# Maximum atomic spin moment and gap between filled and empty levels of point defects in crystals that contain oxygen

Table below has 12 point defects in crystals that contain oxygen. Columns: maximum atomic spin moment and gap between filled and empty levels. All values calculated with PBEsol in SIESTA. Before these runs, all structures were relaxed with r2SCAN.

```
crystal    crystal structure                               defect  max. spin moment of an atom (μB)  gap between filled and empty levels (eV)
SrTa2O6               P4/mmm    Sr interstitial, cell of 37 atoms                              0.00                                      0.00
Ta2O5                   Cmmm                             8.33% Pd                              0.31                                      0.00
MgZnO2                  P3m1           Ag-doped, cell of 36 atoms                              0.35                                      0.00
BPO4                     I-4           Sn-doped, cell of 48 atoms                              0.37                                      0.27
SrCaO4                    C2           La-doped, cell of 54 atoms                              0.51                                      1.05
NbInO4                  P2/c  In-on-Nb antisite, cell of 24 atoms                              0.52                                      0.00
HfWO5                     Cc           Nb-doped, cell of 28 atoms                              0.55                                      0.24
TaNbAl2O8               Pnc2            W-doped, cell of 48 atoms                              0.57                                      0.00
ScZnGaO4                 R3m            N-doped, cell of 28 atoms                              0.60                                      0.00
LaGaO3                  R-3c                              16.7% P                              0.63                                      0.00
YAlO3                   R-3c                              16.7% N                              0.68                                      0.00
HfO2                P4_2/mnm         Hf vacancy, cell of 23 atoms                              0.77                                      0.00
```

For maximum atomic spin moment, the Hf vacancy in HfO2 is at the top with 0.77 μB and the Sr interstitial in SrTa2O6 at the bottom with 0.00 μB. Maximum atomic spin moment shows no clear dependence on gap between filled and empty levels in these rows. The 3 crystals that contain tantalum average 0.29 μB in maximum atomic spin moment. The others average 0.55 μB.